## Gap between filled and empty levels and maximum atomic spin moment for a set of point defects in crystals that contain nitrogen

For 11 point defects in crystals that contain nitrogen, we calculated the gap between filled and empty levels and maximum atomic spin moment with HSE06@PBE as implemented in GPAW. The crystal structures had been relaxed beforehand with a different method, PBEsol.

| crystal | crystal structure | defect | gap between filled and empty levels (eV) | max. spin moment of an atom (μB) |
|---|---|---|---|---|
| AlBN2 | P3m1 | N vacancy (1-fold site), cell of 35 atoms | 1.5 | 0.107 |
| AlB5N6 | R3 | N vacancy (site 1 of 4), cell of 47 atoms | 1.2 | 0.139 |
| Zr3Si3N8 | R3 | N vacancy (next to 1 Si), cell of 27 atoms | 1.0 | 0.194 |
| AlN | wurtzite | Al vacancy, cell of 35 atoms | 0.9 | 0.221 |
| AlGa2N3 | I-4m2 | Al vacancy, cell of 29 atoms | 1.0 | 0.223 |
| GaN | zinc blende | Ga vacancy, cell of 31 atoms | 0.9 | 0.226 |
| Ga3AlN4 | P-43m | Al vacancy, cell of 31 atoms | 1.0 | 0.227 |
| Sn3N4 | P6_3/m | C-doped, cell of 28 atoms | 1.4 | 0.244 |
| Y2GaN3 | P3m1 | Y vacancy (site 2 of 2), cell of 23 atoms | 0.8 | 0.245 |
| Si2CN4 | Aea2 | Si vacancy, cell of 27 atoms | 0.3 | 0.301 |
| Li12WMoN8 | P-4m2 | N vacancy (next to 6 Li and 1 Mo), cell of 43 atoms | 0.8 | 0.343 |

There is a tendency for the maximum atomic spin moment to be smaller where the gap between filled and empty levels is larger. A departure from this pattern appears for C-doped Sn3N4 and the Al vacancy in AlN. The gap between filled and empty levels is larger for C-doped Sn3N4 (1.4 eV) than for the Al vacancy in AlN (0.9 eV), yet the maximum atomic spin moment is larger for C-doped Sn3N4 (0.244 μB) than for the Al vacancy in AlN (0.221 μB). Of all crystals listed, the N vacancy in Li12WMoN8 has the largest maximum atomic spin moment (0.343 μB), while the N vacancy in AlBN2 has the smallest maximum atomic spin moment (0.107 μB).